The values in the table are not measured but calculated: Poisson's ratio and net spin moment per atom for 10 crystals of space group C2/m, obtained with PBEsol in the unnamed plane-wave code.

```
crystal,Poisson's ratio,net moment per atom (μB)
Nb2Mn2O7,0.43,0.91
TaCo5,0.31,0.83
MnH4Cl2O2,0.36,0.56
Ca2TiMn2O8,0.31,0.46
FeH4Cl2O2,0.33,0.44
NbCo4Mo,0.33,0.43
Ca2Ti2MnO8,0.32,0.23
Ti2CrN3,0.24,0.21
Mg4NiO5,0.22,0.20
MgVO2,0.23,0.00
```

If we order the crystals by Poisson's ratio, the net spin moment per atom mostly increases along the list as well. Not every pair follows this. Although FeH4Cl2O2 has a higher Poisson's ratio than TaCo5 (0.33 against 0.31), its net spin moment per atom is smaller (0.44 μB against 0.83 μB).

Keep in mind that these calculations cannot show whether every crystal listed can actually be made, and some are known only on paper.